## Calculated formation energy and volume per atom of crystals that contain nitrogen

Listed in the table are the formation energy and volume per atom of 8 crystals that contain nitrogen, computed with PET-MAD-S 1.6 using the UPET code.

```
crystal            formation energy (eV/atom)  volume per atom (Å³)
La2TiMoN4 (P-6m2)                      -1.167                  12.9
HfTi3N4 (P-6m2)                        -1.885                  10.0
NbN (zinc blende)                      -0.888                  13.4
ZrSnN2 (Ima2)                          -0.832                  17.2
ZnGeN2 (Ima2)                           0.087                  13.4
Y2Al3N5 (Immm)                         -1.346                  11.1
Si3As3N (P6_3/m)                       -0.061                  20.5
Ga3In3B2N8 (Cm)                        -0.282                  11.8
```

If you sort the table by volume per atom, you will find that a larger volume per atom generally means a higher formation energy. Look at NbN and Ga3In3B2N8 to see that the rule is not strict: NbN has a larger volume per atom (13.4 Å³ against 11.8 Å³), but a lower formation energy (-0.888 eV/atom against -0.282 eV/atom). ZnGeN2 stands out with the highest formation energy in the table (0.087 eV/atom), while the lowest formation energy belongs to HfTi3N4 (-1.885 eV/atom).